Calculations with r2SCAN+rVV10 in the unnamed plane-wave code give the density and mean nearest-neighbour distance of 11 crystals of space group Fm-3m, collected in the table below.

```
crystal,density (g/cm³),mean nearest-neighbour distance (Å)
TiCoF6,3.2,1.885
ZrNiF6,3.5,1.984
HfCoF6,4.5,1.998
ZrCoF6,3.4,2.005
Zn6WO8,7.3,2.083
Ba2HfTiO6,7.4,2.173
Ba2TaFeO6,7.6,2.174
Ba2ZrTiO6,6.2,2.175
Ba2YNbO6,6.1,2.213
Li6MnCl8,2.4,2.533
Tl2SnCl6,5.1,2.672
```

Knowing the mean nearest-neighbour distance of a crystal here says little about its density. Tl2SnCl6 tops the list for mean nearest-neighbour distance with 2.672 Å, while TiCoF6 comes last with 1.885 Å. In the series TiCoF6 1.885 Å, ZrCoF6 2.005 Å, HfCoF6 1.998 Å, only one element changes, moving down its group, yet the mean nearest-neighbour distance neither rises nor falls all the way.